## Band gap and mean nearest-neighbour distance for a set of films with (110) faces that contain oxygen

The band gap and mean nearest-neighbour distance given here for 12 films with (110) faces that contain oxygen came from PBEsol calculations run in Quantum ESPRESSO.

\begin{tabular}{lrrrr}
\hline
crystal & crystal structure & film & band gap (eV) & mean nearest-neighbour distance (Å) \\
\hline
CdO(110) & – & 8 Å, Cd at the surface & 0.00 & 2.28 \\
PbO2(110) & rutile & 3.5 Å & 0.00 & 2.15 \\
LaTaN2O(110) & Fmmm & 11.2 Å & 1.19 & 2.06 \\
MgZnO2(110) & P4/mmm & 4.2 Å & 1.27 & 2.11 \\
SrO(110) & rock salt & 9.1 Å & 1.66 & 2.44 \\
Zn2GeO4(110) & I-42d & 10.1 Å & 1.75 & 1.80 \\
Cd2As2O7(110) & C2/m & 16.4 Å & 1.80 & 1.81 \\
MgO(110) & rock salt & 14.9 Å & 2.19 & 2.06 \\
Ta2O5(110) & Cmmm & 11.1 Å & 2.40 & 1.91 \\
MgV2O6(110) & C2/m & 6.5 Å & 2.57 & 1.71 \\
Y2Si2O7(110) & C2/m & 16.1 Å & 4.29 & 1.74 \\
SiGeO4(110) & C222\_1 & 5.0 Å & 4.31 & 1.66 \\
\hline
\end{tabular}

The mean nearest-neighbour distance was largest for SrO(110) and smallest for SiGeO4(110), with values of 2.44 Å and 1.66 Å. In most pairs of crystals, the one with the larger mean nearest-neighbour distance had the smaller band gap. SrO(110) and PbO2(110) did not fit this. The mean nearest-neighbour distance of SrO(110) was larger (2.44 Å against 2.15 Å), but its band gap, 1.66 eV, was larger than the 0.00 eV of PbO2(110).